# Density and volume per atom: crystals that contain lanthanum

This table holds calculated density and volume per atom for 19 crystals that contain lanthanum. The method is PBEsol, and the program is VASP 6.6.1. The mean atomic mass is not a calculated result. It follows from the formula.

| crystal | structure | mean atomic mass (u) | density (g/cm³) | volume per atom (Å³) |
|---|---|---|---|---|
| Sr3La | Cu3Au type | 100 | 3.6 | 46.475 |
| CaLa3In4 | I4mm | 115 | 6.6 | 28.686 |
| LaAgPb5 | P4/mmm | 183 | 10.6 | 28.667 |
| La3In4Ge | I4/mcm | 119 | 7.2 | 27.344 |
| CsLaSi4 | Pmmm | 64 | 3.9 | 27.070 |
| LaAuSn | P6_3mc | 152 | 10.0 | 25.208 |
| La8SeS7O4 | Pm | 74 | 5.5 | 22.267 |
| La2S2O | P2_1/c | 72 | 5.4 | 21.883 |
| La4Se3O4 | Amm2 | 78 | 6.3 | 20.404 |
| La5YO9 | P3m1 | 62 | 6.6 | 15.500 |
| La5ScO9 | P3m1 | 59 | 6.5 | 15.127 |
| LaLu2YO6 | R32 | 67 | 8.1 | 13.878 |
| Ba2LaCu3O7 | Pmmm | 55 | 6.7 | 13.601 |
| SrLaCuO4 | I4mm | 51 | 6.5 | 12.899 |
| LaYTa2O8 | P2 | 60 | 7.7 | 12.847 |
| NaLaTiSnO6 | P4/mmm | 42 | 5.7 | 12.391 |
| KLaTi2O6 | Amm2 | 37 | 5.2 | 11.790 |
| NaLaTi2O6 | Fm-3m | 35 | 5.1 | 11.496 |
| La2AlFeO6 | I4/m | 46 | 7.0 | 10.779 |

The volume per atom ranges from 10.779 Å³ for La2AlFeO6 up to 46.475 Å³ for Sr3La. Crystals with a higher mean atomic mass mostly have a larger volume per atom too.

CsLaSi4 and La4Se3O4 are one counterexample. The mean atomic mass of La4Se3O4 (78 u) is higher than that of CsLaSi4 (64 u), but the volume per atom of La4Se3O4 (20.404 Å³) is smaller than that of CsLaSi4 (27.070 Å³). Split the table: 13 crystals contain oxygen. Their mean volume per atom is 14.989 Å³, against 30.575 Å³ for the rest.